## The density and volume per atom of crystals that contain germanium

Below are calculated density and volume per atom for 13 crystals that contain germanium. The calculations used AM05 and ran in SIESTA 5.4.2. The mean atomic mass is simply worked out from the chemical formula, not from the calculations.

```
crystal                    density (g/cm³)  volume per atom (Å³)  mean atomic mass (u)
Ni4GeSn (P-6m2)                      9.355                12.606                    71
Ta2Mo2Si7Ge (Imm2)                   8.144                13.984                    69
CoNi3SiGe3 (Pm)                      7.877                12.674                    60
Ni4Si3Ge (R3)                        7.073                11.494                    49
VGeH (P-6m2)                         6.686                10.313                    42
SiGeSn2O8 (Pmmm)                     5.967                10.809                    39
GeSn2N4 (P2_1/m)                     5.596                15.518                    52
ZrGe2SnO6 (P4/mmm)                   5.571                13.449                    45
CsGeI3 (cubic perovskite)            4.733                41.135                   117
GeS (R3m)                            4.367                19.902                    52
Si4GeSn3 (Pm)                        4.343                25.863                    68
CaGe2 (R-3m)                         4.324                23.725                    62
MgGeP2 (P3m1)                        2.861                23.055                    40
```

There is a clear trend. A larger volume per atom tends to come with a lower density. A few crystals may break it. Ta2Mo2Si7Ge and SiGeSn2O8 go against the trend. The volume per atom is 13.984 Å³ for Ta2Mo2Si7Ge and 10.809 Å³ for SiGeSn2O8. But the density is 8.144 g/cm³ for Ta2Mo2Si7Ge and 5.967 g/cm³ for SiGeSn2O8, so it is higher for Ta2Mo2Si7Ge. Ta2Mo2Si7Ge has the larger volume per atom, but it is still denser than SiGeSn2O8. Density is the mean atomic mass over the volume per atom. The mean atomic mass of Ta2Mo2Si7Ge is 69 u, and that of SiGeSn2O8 is 39 u. The heavier atoms decide the matter. Ni4GeSn has the highest density in the table, at 9.355 g/cm³. MgGeP2 has the lowest, at 2.861 g/cm³.